Computed heat capacity at 300 K, lattice parameter c and basal-plane lattice thermal conductivity at 300 K of crystals of space group I-4 that contain selenium

This table collects calculated values of heat capacity at 300 K, lattice parameter c and basal-plane lattice thermal conductivity at 300 K for 6 crystals of space group I-4 that contain selenium. The calculations used PBEsol as implemented in VASP.

```
crystal   isobaric heat capacity at 300 K (J/(K·mol of atoms))    c (Å)  basal-plane lattice thermal conductivity at 300 K (W/(m K))
Al2CdSe4                                                  23.0  10.7379                                                          4.4
BPSe4                                                     21.5   8.4835                                                          5.3
AlPSe4                                                    22.7   9.1255                                                          1.8
ZnAl2Se4                                                  22.9  10.8337                                                          7.1
In2CdSe4                                                  24.1  11.5478                                                          3.1
Ga2CdSe4                                                  23.8  10.7815                                                          4.2
```

As a rule, a larger lattice parameter c goes with a higher heat capacity at 300 K, though the rule need not hold for every pair. Compare ZnAl2Se4 with Al2CdSe4. The lattice parameter c is 10.8337 Å for ZnAl2Se4 and 10.7379 Å for Al2CdSe4. The heat capacity at 300 K, however, is 22.9 J/(K·mol of atoms) for ZnAl2Se4 and 23.0 J/(K·mol of atoms) for Al2CdSe4, so it is lower for ZnAl2Se4.

Down the group, the heat capacity at 300 K increases without interruption: Al2CdSe4 23.0 J/(K·mol of atoms), Ga2CdSe4 23.8 J/(K·mol of atoms), In2CdSe4 24.1 J/(K·mol of atoms). Averaged over the 3 crystals that contain cadmium, the heat capacity at 300 K is 23.6 J/(K·mol of atoms). For the remaining crystals the mean is 22.4 J/(K·mol of atoms).